The table lists the Young's modulus and elastic constant C44 of 11 crystals that contain vanadium, as calculated at the PBEsol level with the unnamed code.

| crystal | structure | Young's modulus (GPa) | C44 (GPa) |
|---|---|---|---|
| SrVBi2 | I4/mmm | 59.8 | 24.33 |
| VGaC2 | P3m1 | 94.3 | 33.15 |
| V6Mo | R-3 | 144.0 | 70.61 |
| VCu3 | P4/mmm | 163.6 | 106.20 |
| ZrVSiC | P4/mmm | 227.8 | 50.49 |
| VSiC2 | P6_3mc | 258.0 | 69.79 |
| NbVO4 | I4_1md | 271.3 | 108.11 |
| ZrVWC2 | R3m | 354.4 | 126.34 |
| TaVWC2 | R3m | 399.9 | 163.38 |
| HfV3N4 | Pm-3m | 452.8 | 136.95 |
| Ta3VCN3 | P3m1 | 549.9 | 201.69 |

The extremes of the Young's modulus are given by Ta3VCN3 with 549.9 GPa at the upper end and by SrVBi2 with 59.8 GPa at the lower end. A higher elastic constant C44 is, in most cases, accompanied by a higher Young's modulus. V6Mo goes against this: its elastic constant C44 is higher than that of ZrVSiC (70.61 GPa against 50.49 GPa), yet its Young's modulus is lower (144.0 GPa against 227.8 GPa).